The table lists the gap between filled and empty levels and maximum atomic spin moment of 10 point defects in crystals that contain aluminium. All values were calculated with PBE0 in VASP 6.6.1. All structures had first been relaxed with PBE.

| crystal | crystal structure | defect | gap between filled and empty levels (eV) | max. spin moment of an atom (μB) |
|---|---|---|---|---|
| Al4GaP5 | R3m | P vacancy (site 2 of 5), cell of 29 atoms | 0.00 | 0.15 |
| AlP | zinc blende | Cd-doped, cell of 54 atoms | 0.82 | 0.07 |
| AlGaInP3 | Cm | Ga vacancy, cell of 35 atoms | 1.32 | 0.27 |
| Al5As3P2 | R3m | Al vacancy (site 3 of 5), cell of 69 atoms | 1.36 | 0.29 |
| AlInO3 | P6_3/mmc | Al vacancy, cell of 29 atoms | 1.39 | 0.65 |
| AlAs | zinc blende | Al vacancy, cell of 53 atoms | 1.53 | 0.30 |
| AlBN2 | R3m | B vacancy, cell of 27 atoms | 1.94 | 0.42 |
| AlN | wurtzite | C-doped, cell of 36 atoms | 2.28 | 0.32 |
| ScAlGaN3 | P3m1 | N interstitial, cell of 37 atoms | 2.76 | 0.43 |
| Al3InO6 | R3 | 16.7% N | 3.26 | 0.56 |

The maximum atomic spin moment ranges from 0.07 μB for Cd-doped AlP to 0.65 μB for the Al vacancy in AlInO3. Crystals with a larger maximum atomic spin moment mostly have a larger gap between filled and empty levels as well. Check the Al vacancy in AlInO3 and C-doped AlN for yourself. The Al vacancy in AlInO3 has the larger maximum atomic spin moment (0.65 μB, against 0.32 μB for C-doped AlN), yet its gap between filled and empty levels (1.39 eV) is smaller than that of C-doped AlN (2.28 eV). The mean maximum atomic spin moment is 0.20 μB for the 4 crystals that contain phosphorus. It is 0.45 μB for the remaining ones.